PBE calculations in VASP 6.6.1 supplied the volume per atom and density of the 18 crystals of the Cu3Au type in the following table. The column of mean atomic mass derives from the formula alone, not from the calculations.

\begin{tabular}{lrrr}
\hline
crystal & mean atomic mass (u) & volume per atom (Å³) & density (g/cm³) \\
\hline
CaH3 & 10.8 & 9.9 & 1.80 \\
BaO3 & 46.3 & 16.3 & 4.72 \\
NbSi3 & 44.3 & 14.7 & 5.02 \\
Ge3S & 62.5 & 19.3 & 5.37 \\
Zn3S & 57.0 & 16.6 & 5.71 \\
Zn3P & 56.8 & 15.6 & 6.04 \\
VSb3 & 104.1 & 24.5 & 7.04 \\
Ag3Cl & 89.8 & 19.2 & 7.75 \\
BiSb3 & 143.6 & 28.6 & 8.35 \\
TmH3 & 43.0 & 8.5 & 8.36 \\
Mo3N & 75.5 & 13.8 & 9.11 \\
PtSb3 & 140.1 & 23.6 & 9.87 \\
BeRu3 & 78.1 & 12.8 & 10.10 \\
Rh3B & 79.9 & 12.5 & 10.60 \\
Hf3F & 138.6 & 19.9 & 11.54 \\
Cu3Pt & 96.4 & 12.9 & 12.37 \\
BaTa3 & 170.0 & 22.4 & 12.63 \\
HfTa3 & 180.3 & 19.8 & 15.16 \\
\hline
\end{tabular}

- The largest volume per atom belongs to BiSb3 (28.6 Å³) and the smallest to TmH3 (8.5 Å³).
- Sorting the table by mean atomic mass shows the volume per atom increasing for the most part.
- Rh3B and BaO3 do not fit the pattern. With 79.9 u, Rh3B has a higher mean atomic mass than BaO3 with 46.3 u, yet the volume per atom of Rh3B (12.5 Å³) is smaller than that of BaO3 (16.3 Å³).
- Another exception is found for Cu3Pt and Ge3S. The mean atomic mass of Cu3Pt (96.4 u) is higher than that of Ge3S (62.5 u), whereas the volume per atom of Cu3Pt, at 12.9 Å³, is smaller than the 19.3 Å³ obtained for Ge3S.
- Dividing the table by whether the crystals contain antimony gives a mean volume per atom of 25.6 Å³ for the 3 that do and 15.6 Å³ for those that do not.